# Maximum gap near the Fermi level, change in volume per atom and distance to the site's neighbours for a set of point defects in crystals that contain zirconium

For each of 13 point defects in crystals that contain zirconium, the table lists the maximum gap near the Fermi level, change in volume per atom and distance to the site's neighbours. These are computed values, obtained with PBEsol as implemented in VASP 6.6.1.

```
crystal	crystal structure	defect	max. gap near the Fermi level (eV)	change in volume (%)	mean distance to neighbours (Å)
ZrGeO4	I4_1/a	Ti-doped, cell of 24 atoms	3.4	0.61	1.8438
Ba2ZrHfO6	P4/mmm	Ni-doped, cell of 40 atoms	2.1	-2.86	1.9666
Zr2N2O	Immm	10% V, +3% biaxial strain in the (100) plane	1.1	-2.03	1.9894
ZrSn3O8	Immm	Ti-doped, cell of 24 atoms	1.9	-1.89	1.9932
ZrO2	P4_2/nmc	25% Ag	2.2	0.74	2.0214
BaZrO3	cubic perovskite	Ga-doped, cell of 40 atoms	3.3	-1.38	2.0580
Ba2ZrTiO6	P4mm	Sn-doped, cell of 40 atoms	2.6	0.73	2.0637
Zr3HfO8	P-4m2	Y-doped, cell of 48 atoms	4.2	0.86	2.2439
ZrCdO3	R3c	Y-doped, cell of 30 atoms	2.6	1.98	2.2442
Zr4HfO10	I4/mmm	12.5% Y	3.3	1.64	2.2733
Zr2HfTiO8	P-42m	La-doped, cell of 24 atoms	3.3	7.04	2.4468
Zr3Ni3Sb4	I-43d	6.25% Sn	0.3	0.09	2.5387
ZrPtGe	half-Heusler	Lu-doped, cell of 24 atoms	1.2	0.95	2.7203
```

Of the crystals in the table, Lu-doped ZrPtGe has the largest distance to the site's neighbours (2.7203 Å) and Ti-doped ZrGeO4 the smallest (1.8438 Å). There is a tendency for the change in volume per atom to be larger when the distance to the site's neighbours is larger. The tendency does not hold for Zr3Ni3Sb4 with 6.25% Sn and Y-doped Zr3HfO8. With 2.5387 Å against 2.2439 Å, Zr3Ni3Sb4 with 6.25% Sn has the larger distance to the site's neighbours, but with 0.09 % against 0.86 %, its change in volume per atom is smaller.